**Table of lattice parameter a and density for crystals of space group P4/nmm**

We calculate the lattice parameter a and density of 6 crystals of space group P4/nmm with AM05, using Quantum ESPRESSO, and collect the results in the table below.

```
crystal   a (Å)  density (g/cm³)
WO3      5.3346            6.850
CsKS     5.1162            3.149
CsNaS    4.7995            3.432
CsLiS    4.4391            3.643
LaClO    4.0905            5.488
SrCuSeF  4.0244            5.843
```

WO3 has the largest lattice parameter a in the table, 5.3346 Å, and SrCuSeF has the smallest, 4.0244 Å. The density goes up and down with no clear dependence on the lattice parameter a.